Table of density, density of states near the Fermi level and volume per atom for crystals that contain germanium

The following table holds the density, density of states near the Fermi level and volume per atom of 9 crystals that contain germanium. The values come from calculations in VASP with r2SCAN. The mean atomic mass requires no calculation. It is fixed by the formula.

\begin{tabular}{lrrrrr}
\hline
crystal & structure & density (g/cm³) & DOS within 0.2 eV of the Fermi level (states/eV per atom) & volume per atom (Å³) & mean atomic mass (u) \\
\hline
Ti3Co3Si2Ge & P-6 & 6.40 & 0.684 & 13.0 & 49.91 \\
HfNb3Si2Ge2 & Pm & 8.34 & 0.516 & 16.4 & 82.33 \\
TaSi4Ge4C & R3m & 5.07 & 0.284 & 19.5 & 59.58 \\
TaSiGe & F222 & 10.09 & 0.240 & 15.4 & 93.89 \\
Pd2SiGe & Pmn2\_1 & 8.42 & 0.236 & 15.5 & 78.39 \\
LiAg2Ge & Heusler & 7.63 & 0.235 & 16.1 & 73.83 \\
Cu2GeTe3 & Imm2 & 6.01 & 0.155 & 26.8 & 97.09 \\
GeSn & R-3m & 5.45 & 0.146 & 29.1 & 95.67 \\
Si3Ge4C & P3m1 & 4.25 & 0.078 & 18.9 & 48.35 \\
\hline
\end{tabular}

GeSn shows the largest volume per atom in the table, 29.1 Å³. The smallest volume per atom, 13.0 Å³, belongs to Ti3Co3Si2Ge. The volume per atom and the density tend to move in opposite directions: where the volume per atom is larger, the density is mostly lower. Compared with Ti3Co3Si2Ge, HfNb3Si2Ge2 has a larger volume per atom (16.4 Å³ against 13.0 Å³) but a density that is higher (8.34 g/cm³ against 6.40 g/cm³). This pair runs against the tendency. HfNb3Si2Ge2 is denser than Ti3Co3Si2Ge because its atoms are heavier on average (82.33 u against 49.91 u). Its larger volume per atom does not offset this. Averaged over the 6 crystals that contain silicon, the volume per atom is 16.4 Å³. For the remaining crystals it is 24.0 Å³.